## Table of transverse speed of sound, density, elastic constant C11 and mean nearest-neighbour distance for crystals of space group P4/mmm

The table below lists transverse speed of sound, density, elastic constant C11 and mean nearest-neighbour distance for 10 crystals of space group P4/mmm, calculated with SevenNet-0 in SevenNet 0.13.0.

\begin{tabular}{lrrrr}
\hline
crystal & transverse speed of sound (km/s) & density (g/cm³) & C11 (GPa) & mean nearest-neighbour distance (Å) \\
\hline
Mg6Cd2CN & 2.650 & 3.8 & 103.6 & 2.3799 \\
Ba2Zr3PbO9 & 3.476 & 6.5 & 282.5 & 2.2894 \\
Pb2TeSe & 1.646 & 7.8 & 69.1 & 3.2034 \\
Ta3Nb & 0.856 & 14.4 & 203.8 & 2.8758 \\
Ba2CoNiO5 & 2.484 & 6.1 & 162.4 & 2.0773 \\
CdPbSe2 & 1.802 & 7.3 & 81.8 & 2.9979 \\
Ba2NbInO6 & 3.332 & 6.4 & 251.9 & 2.2124 \\
SrHf2SnO6 & 3.292 & 7.7 & 327.3 & 2.2407 \\
LuAl2BiO6 & 3.566 & 8.5 & 336.6 & 2.0153 \\
BaSn2PbO6 & 3.156 & 7.8 & 257.1 & 2.2451 \\
\hline
\end{tabular}

Broadly, a higher elastic constant C11 comes with a higher transverse speed of sound in this table, although the pattern is not strict. Ta3Nb and Mg6Cd2CN go against this tendency. Ta3Nb has the higher elastic constant C11 (203.8 GPa against 103.6 GPa), yet its transverse speed of sound is lower (0.856 km/s against 2.650 km/s).

Taking the 6 crystals that contain oxygen separately, their mean elastic constant C11 comes to 269.6 GPa, while the others average 114.6 GPa. Of all entries, LuAl2BiO6 shows the highest elastic constant C11 (336.6 GPa) and Pb2TeSe the lowest (69.1 GPa).